Formation energy, density and band gap in crystals that contain iodine

This table covers 12 crystals that contain iodine. It gives their formation energy, density and band gap, calculated with rev-vdW-DF2. The program was VASP. A calculated result says nothing about synthesis. Some of these crystals are known only on paper.

| crystal | formation energy (eV/atom) | density (g/cm³) | band gap (eV) |
|---|---|---|---|
| K2ICl (Amm2) | -1.85 | 2.7 | 3.792 |
| Na2ICl (Amm2) | -1.64 | 2.9 | 2.987 |
| Cr2I3Cl3 (Amm2) | -0.94 | 4.1 | 0.863 |
| CaSnI2F2 (P4mm) | -2.31 | 5.0 | 2.052 |
| CoIBr (R3m) | -0.37 | 5.8 | 0.000 |
| Cu2ICl (Amm2) | -0.19 | 5.8 | 0.000 |
| SrPbAsI (R3m) | -1.11 | 6.0 | 1.395 |
| Ag2ICl (Amm2) | -0.40 | 6.5 | 0.000 |
| SnPbI2F2 (P4mm) | -1.65 | 6.6 | 1.573 |
| MoPI (P6_3mc) | -0.14 | 6.8 | 0.000 |
| ScAuIN (R3m) | -0.63 | 8.4 | 0.000 |
| Ta4PI (P4mm) | -0.23 | 12.4 | 0.000 |

In most cases a larger band gap goes with a lower density. This is a tendency, not a law. Not every pair fits. For SnPbI2F2 the band gap is 1.573 eV and the density is 6.6 g/cm³. For CoIBr they are 0.000 eV and 5.8 g/cm³. The density of SnPbI2F2 is higher, although its band gap is larger. Of all entries, Ta4PI has the highest density: 12.4 g/cm³. At the other end is K2ICl, with 2.7 g/cm³. Of the crystals listed, 5 contain chlorine. Mean density: 4.4 g/cm³. Mean for the remainder: 7.3 g/cm³.